# Calculated bulk modulus, transverse speed of sound and mean nearest-neighbour distance for crystals of three elements

I ran PET-OMat-S calculations in UPET for 13 crystals of three elements. The table gives their bulk modulus, transverse speed of sound and mean nearest-neighbour distance.

| crystal | structure | bulk modulus (GPa) | transverse speed of sound (km/s) | mean nearest-neighbour distance (Å) |
|---|---|---|---|---|
| Nb2Co9W | R3m | 222 | 3.35 | 2.4912 |
| Ti7C3N4 | I4mm | 256 | 5.81 | 2.1249 |
| CoAuSn2 | P-3m1 | 94 | 1.90 | 2.6407 |
| RbPbBr3 | cubic perovskite | 18 | 1.35 | 3.2388 |
| ZrNiGe | half-Heusler | 139 | 3.25 | 2.5453 |
| SrAg2S2 | I4_1/amd | 38 | 1.76 | 2.5111 |
| ZnFe3C | Pm-3m | 172 | 3.35 | 2.0363 |
| VMoB2 | Amm2 | 282 | 5.30 | 2.0508 |
| RbCdBr3 | cubic perovskite | 25 | 1.56 | 3.0233 |
| NbGe2B | P3m1 | 85 | 2.33 | 2.3038 |
| TaW5N6 | Pm | 358 | 3.06 | 2.1989 |
| Pd4Se7S | R3 | 79 | 1.38 | 2.4510 |
| YPtBi | half-Heusler | 79 | 1.99 | 2.9213 |

RbPbBr3 has the largest mean nearest-neighbour distance in the table, at 3.2388 Å. ZnFe3C has the smallest, at 2.0363 Å. Crystals with a larger mean nearest-neighbour distance mostly have a lower bulk modulus. It is a tendency, not a strict rule. ZrNiGe and Pd4Se7S go against this. ZrNiGe has the larger mean nearest-neighbour distance, 2.5453 Å against 2.4510 Å. Yet its bulk modulus is higher, 139 GPa against 79 GPa. With 2.4912 Å and 2.5111 Å, Nb2Co9W and SrAg2S2 are close in mean nearest-neighbour distance. In bulk modulus they are not, at 222 GPa against 38 GPa.